Below you will find 14 crystals that contain lanthanum. Their volume per atom and density were calculated with PBE, and VASP 6.6.1 was the program used. The column with the mean atomic mass is worked out from the formula and is not an output of the calculations. One caution: a calculation like this cannot show that all of these crystals can be made, and some of them exist only on paper.

| crystal | mean atomic mass (u) | volume per atom (Å³) | density (g/cm³) |
|---|---|---|---|
| Ba3La2Bi3 (P-4m2) | 164.59 | 41.7 | 6.552 |
| LaPt2B (P6_222) | 134.97 | 17.9 | 12.518 |
| LaInAg2 (Heusler) | 117.37 | 23.8 | 8.183 |
| LaZn2AlAs (P4/nmm) | 74.31 | 20.7 | 5.960 |
| La4TeS3O4 (Cm) | 70.28 | 20.7 | 5.634 |
| LaSi2 (P4_332) | 65.03 | 22.2 | 4.859 |
| LaCoSeO2 (Pmm2) | 61.76 | 16.2 | 6.327 |
| La3Al2BiO9 (P4/mmm) | 54.91 | 13.3 | 6.843 |
| KLaSn2O6 (P4/mmm) | 51.14 | 13.9 | 6.118 |
| KLaZr2O6 (Imm2) | 45.64 | 14.2 | 5.336 |
| La2ScAlO6 (R3) | 44.58 | 13.6 | 5.427 |
| LiLaTiO4 (P4/nmm) | 36.82 | 12.5 | 4.885 |
| NaLaTi2O6 (Amm2) | 35.36 | 12.0 | 4.907 |
| LaGaB2O6 (R3) | 32.62 | 12.1 | 4.495 |

Next, compare volume per atom and mean atomic mass. In this table, a larger volume per atom usually goes along with a higher mean atomic mass. Looking closely, LaSi2 and LaPt2B do not fit the pattern. The volume per atom is 22.2 Å³ for LaSi2 and 17.9 Å³ for LaPt2B, while the mean atomic mass is 65.03 u for LaSi2 and 134.97 u for LaPt2B, so the mean atomic mass of LaSi2 is lower.

For a further exception, take KLaZr2O6 and La3Al2BiO9. You would expect KLaZr2O6, with the larger volume per atom of 14.2 Å³ against 13.3 Å³, to follow the trend. Its mean atomic mass, however, is lower: 45.64 u for KLaZr2O6 compared with 54.91 u for La3Al2BiO9. On average, the volume per atom is 14.3 Å³ for the 9 crystals that contain oxygen and 25.3 Å³ for the remaining ones.